Calculated density, volume per atom and maximum zone-centre phonon frequency without LO shift of crystals of three elements

The table below lists the density, volume per atom and maximum zone-centre phonon frequency without LO shift of 16 crystals of three elements. All values were calculated with r2SCAN+D3(BJ) in the unnamed plane-wave code.

```
crystal          structure  density (g/cm³)  volume per atom (Å³)  max. phonon at Γ, no LO shift (cm⁻¹)
LiTaO3    cubic perovskite             6.49                12.070                                   618
InCuO2            P6_3/mmc             6.45                13.534                                   733
ZrSnTe4              P-3m1             6.25                31.890                                   212
Ti3Te5Se                R3             6.04                26.297                                   278
AsTeI                 P3m1             5.72                31.893                                   218
In2Ge2O7              C2/m             5.71                12.880                                  1026
Ga3InTe4              P3m1             5.47                31.674                                   284
GaInSe2                R3m             5.29                26.891                                   270
ZnSnSe2                R3m             5.24                27.097                                   249
Cs2PdI6              Fm-3m             5.15                40.606                                   198
GaAlN2               P-4m2             4.80                10.793                                   716
SiSeS                 P2/m             3.88                19.857                                   528
ZrTiS6                  Pm             3.50                19.656                                   576
SiGeS4              I4_1/a             2.95                21.496                                   596
KNa2Cl3               Immm             2.16                24.542                                   235
H3C4O               P2_1/c             1.40                 9.936                                  3280
```

In most cases, a higher maximum zone-centre phonon frequency without LO shift goes together with a smaller volume per atom. Compare Ga3InTe4 and KNa2Cl3: the maximum zone-centre phonon frequency without LO shift is higher for Ga3InTe4 (284 cm⁻¹ as opposed to 235 cm⁻¹), yet the volume per atom of Ga3InTe4 is larger, at 31.674 Å³ against 24.542 Å³. Of the crystals in the table, H3C4O has the highest maximum zone-centre phonon frequency without LO shift, at 3280 cm⁻¹, and Cs2PdI6 has the lowest, at 198 cm⁻¹. Averaged over the 4 crystals that contain oxygen, the maximum zone-centre phonon frequency without LO shift is 1414 cm⁻¹, compared with 363 cm⁻¹ for the rest.